Crystals of space group Immm, calculated minimum optical phonon frequency and Poisson's ratio

Calculated minimum optical phonon frequency and Poisson's ratio of 16 crystals of space group Immm (PBEsol, VASP 6.6.1). Unlike the other columns, the mean atomic mass is taken from the formula.

| crystal | mean atomic mass (u) | min. optical phonon at Γ (cm⁻¹) | Poisson's ratio |
|---|---|---|---|
| Sr2PdO3 | 55 | -136.1 | 0.26 |
| WMo3Si8 | 58 | 177.9 | 0.17 |
| Ca2PdO3 | 39 | -189.0 | 0.28 |
| AgW3 | 165 | 86.5 | 0.35 |
| Cs3HF2 | 73 | 41.2 | 0.28 |
| Sc2AlSi2 | 35 | 156.9 | 0.23 |
| NiW2B2 | 90 | 160.1 | 0.25 |
| Ba2PdO3 | 72 | -82.9 | 0.29 |
| Y2ScN3 | 44 | 41.5 | 0.20 |
| Al2Cd | 55 | 88.3 | 0.40 |
| NbMo3 | 95 | 179.3 | 0.31 |
| NiCu2 | 62 | 166.1 | 0.33 |
| Ti2VC3 | 30 | 239.8 | 0.21 |
| K2MgO2 | 27 | 82.3 | 0.37 |
| Cs3BrCl2 | 92 | 40.0 | 0.30 |
| Si2GeSnO8 | 31 | 132.3 | 0.26 |

The Poisson's ratio does not follow the minimum optical phonon frequency in any clear way here. At 239.8 cm⁻¹, the minimum optical phonon frequency of Ti2VC3 is the highest minimum optical phonon frequency in the table. At -189.0 cm⁻¹, that of Ca2PdO3 is the lowest minimum optical phonon frequency.

Negative frequencies in this table denote imaginary frequencies. They indicate that the structure is not stable in this form.